Results for crystals of space group Pm-3m: density and mean nearest-neighbour distance

The table lists the density and mean nearest-neighbour distance of 9 crystals of space group Pm-3m, calculated with SCAN in VASP.

```
crystal,density (g/cm³),mean nearest-neighbour distance (Å)
Ca3PCl3,2.3,2.83
Sc3GaC,4.0,2.42
Sc3CdC,4.6,2.46
Sr3BiN,5.7,2.83
ScCd3C,6.7,2.50
La3PbC,7.4,2.83
Th3ScAs4,8.4,2.96
SrPb3O4,9.2,2.60
Lu3TlC,11.7,2.56
```

The density ranges from 2.3 g/cm³ for Ca3PCl3 to 11.7 g/cm³ for Lu3TlC. The density and the mean nearest-neighbour distance vary here without an evident connection.